## Effective hole mass, effective electron mass and minimum direct gap in crystals of space group P3m1

Here we collect the effective hole mass, effective electron mass and minimum direct gap of 13 crystals of space group P3m1. The values come from calculations with PBEsol, run in Quantum ESPRESSO.

```
crystal      hole mass (mₑ)  electron mass (mₑ)  minimum direct gap (eV)
Zn6Te3Se2S             0.24                 0.1                     0.40
CaZn5O6                0.78                 0.2                     0.84
Mg2Cd2TeSe3            0.39                 0.1                     0.87
Zn5HgS6                0.49                 0.1                     0.91
Sc5In3N8               0.26                 0.2                     0.92
AlInB2N4               0.85                 0.5                     0.92
AlB3P2N2               0.39                 0.4                     0.94
Si2Ge                  0.17                 0.3                     1.16
MgGeO2                 2.67                 0.8                     1.19
Al2B2PN3               0.38                 0.6                     1.24
ScGaAsN                0.21                 0.6                     1.32
ScAlAsN                0.30                 0.8                     1.61
ZrHfTiO6               0.71                 1.7                     2.04
```

Of all crystals here, ZrHfTiO6 has the largest minimum direct gap, with 2.04 eV. At the other end is Zn6Te3Se2S, with 0.40 eV. Crystals with a larger minimum direct gap mostly have a larger effective electron mass as well.

Zn5HgS6 and CaZn5O6 break the pattern. The minimum direct gap is 0.91 eV for Zn5HgS6 and 0.84 eV for CaZn5O6. The effective electron mass is 0.1 mₑ for Zn5HgS6 and 0.2 mₑ for CaZn5O6, so that of Zn5HgS6 is smaller. Si2Ge and AlInB2N4 are another exception. Si2Ge has the larger minimum direct gap, with 1.16 eV against 0.92 eV. Yet its effective electron mass is smaller than that of AlInB2N4, with 0.3 mₑ against 0.5 mₑ. The 3 crystals that contain zinc have a mean minimum direct gap of 0.72 eV. The others have a mean of 1.22 eV.